# Calculated elastic constant C11 and minimum direct gap for crystals of space group P4/mmm

16 crystals of space group P4/mmm were calculated with PBEsol in GPAW. The table gives their elastic constant C11 and minimum direct gap.

| crystal | C11 (GPa) | minimum direct gap (eV) |
|---|---|---|
| Al2GaF9 | 329.81 | 5.705 |
| CsMg4P3 | 89.15 | 1.320 |
| Cs2LiInCl6 | 56.47 | 1.259 |
| Rb2LiInCl6 | 59.73 | 1.423 |
| SrHf2PbO6 | 386.37 | 3.181 |
| AlPbS2F | 167.37 | 0.734 |
| KLaZr2O6 | 310.11 | 3.172 |
| Pb4Te3Se | 83.71 | 0.181 |
| NaLiCl2 | 54.85 | 5.473 |
| CaHfSO2 | 363.62 | 2.686 |
| InAlN2 | 425.21 | 2.439 |
| RbMg4As2P | 84.78 | 1.235 |
| CsRbCa2I6 | 38.35 | 3.756 |
| CsGeI2Br | 52.87 | 0.240 |
| BaZr2PbO6 | 312.88 | 3.431 |
| Sc3InN4 | 407.37 | 0.255 |

The elastic constant C11 is highest for InAlN2 at 425.21 GPa and lowest for CsRbCa2I6 at 38.35 GPa. The elastic constant C11 and the minimum direct gap do not follow each other in any clear way here. The 4 crystals that contain caesium have a mean elastic constant C11 of 59.21 GPa, the others one of 248.82 GPa.